The table collects the calculated minimum direct gap and effective electron mass of 8 crystals that contain oxygen, obtained with LDA+U as implemented in SIESTA. The calculations were carried out on structures that had already been relaxed with LDA.

```
crystal           minimum direct gap (eV)  electron mass (mₑ)
Ta3VO10 (Pm)                         2.15                1.98
BaTiV2O8 (I-4m2)                     1.79                1.22
NaLiTaNbO6 (R3)                      3.16                1.04
NaTaNbCuO6 (R3)                      1.37                0.81
Ta3NbO10 (Pm)                        2.71                0.67
Ca2TiSnO6 (I4/m)                     3.40                0.63
KNaTaNbO6 (R3)                       2.14                0.53
TiSnPb2O6 (I4/m)                     2.29                0.33
```

No clear relation between minimum direct gap and effective electron mass is apparent in this table. The largest minimum direct gap in the table is found for Ca2TiSnO6 (3.40 eV), and the smallest minimum direct gap for NaTaNbCuO6 (1.37 eV). The synthesizability of these crystals is not addressed by calculations of this kind, and some are known only on paper.